**The effective hole mass and mean nearest-neighbour distance of crystals that contain zinc**

This table collects 14 crystals that contain zinc together with their effective hole mass and mean nearest-neighbour distance. The values come from calculations with r2SCAN, run in VASP 6.6.1.

```
crystal,structure,hole mass (mₑ),mean nearest-neighbour distance (Å)
Zn3HgTeSe3,Cm,0.25,2.512
ZnCdSe2,P-4m2,0.26,2.515
Zn5Te3Se2,R3m,0.26,2.531
Zn2Cd2TeSe2S,P2,0.26,2.487
Zn2CdHg3S6,P3m1,0.29,2.444
Mg3Zn2Cd3Te8,Pm,0.35,2.733
Zn7Se3S4,R3m,0.42,2.361
MgZn3Cd4O8,Pm,0.46,2.027
MgZnCd4S6,P3m1,0.53,2.467
ZnGeO2,R-3m,0.67,2.229
Mg4ZnO5,I4/mmm,0.84,2.096
CaZnCd2O4,P-42m,2.31,2.077
Zn4SiSnO8,F-43m,2.38,1.880
Ca3ZnF8,Pm-3m,3.01,2.261
```

There is a tendency here: a larger mean nearest-neighbour distance usually goes along with a smaller effective hole mass. The trend is not followed by Ca3ZnF8 and MgZn3Cd4O8. The mean nearest-neighbour distance of Ca3ZnF8 is larger (2.261 Å, against 2.027 Å for MgZn3Cd4O8), while the effective hole mass of Ca3ZnF8, at 3.01 mₑ, is larger than the 0.46 mₑ of MgZn3Cd4O8. Mg4ZnO5 and CaZnCd2O4 are close in mean nearest-neighbour distance, 2.096 Å against 2.077 Å, yet they differ clearly in effective hole mass, 0.84 mₑ against 2.31 mₑ.